### Calculated Poisson's ratio, elastic constant C44 and Young's modulus of crystals that contain aluminium

Listed below are 6 crystals that contain aluminium together with their Poisson's ratio, elastic constant C44 and Young's modulus, as calculated with PW91 in GPAW 26.7.0.

```
crystal             Poisson's ratio  C44 (GPa)  Young's modulus (GPa)
AlP (zinc blende)             0.261         61                  119.3
Al4SbAs3 (P-43m)              0.254         47                   92.1
AlAs (zinc blende)            0.254         51                  100.5
AlN (wurtzite)                0.244        112                  301.4
ScAl3 (Cu3Au type)            0.192         66                  157.2
LuAl3 (Cu3Au type)            0.192         62                  145.8
```

If one orders the table by Young's modulus, the elastic constant C44 follows the same sequence throughout. Of the crystals in the table, AlN has the highest elastic constant C44, at 112 GPa, and Al4SbAs3 the lowest, at 47 GPa.